# Computed band gaps across crystals of space group P-43m

The table lists the band gaps of 11 crystals of space group P-43m, calculated with LDA (VWN) in FLEUR MaX-R8.1. These calculations start from structures relaxed with another method, PBEsol. Unlike the other columns, the mean atomic mass comes directly from the formula, not from the calculations.

| crystal | band gap (eV) | mean atomic mass (u) |
|---|---|---|
| GaIn3As4 | 0.0 | 89 |
| CdHg3Te4 | 0.0 | 153 |
| Al4SbP3 | 0.5 | 40 |
| Al4Sb3P | 0.8 | 63 |
| Al3GaP4 | 1.5 | 34 |
| TaCu3Te4 | 1.0 | 110 |
| GaIn3Sb4 | 0.0 | 113 |
| MnAgPtPb | 0.0 | 141 |
| Ge3Sn5 | 0.0 | 101 |
| Zn3CdO4 | 0.3 | 47 |
| Si3Ge5 | 0.2 | 56 |

The band gap generally runs against the mean atomic mass: a higher mean atomic mass mostly comes with a smaller band gap. The tendency does not hold for TaCu3Te4 and Si3Ge5. With 110 u against 56 u, TaCu3Te4 leads in mean atomic mass, while its band gap of 1.0 eV is larger than the 0.2 eV of Si3Ge5. For the 3 crystals that contain phosphorus, the mean band gap comes to 0.9 eV. The remaining crystals average 0.2 eV.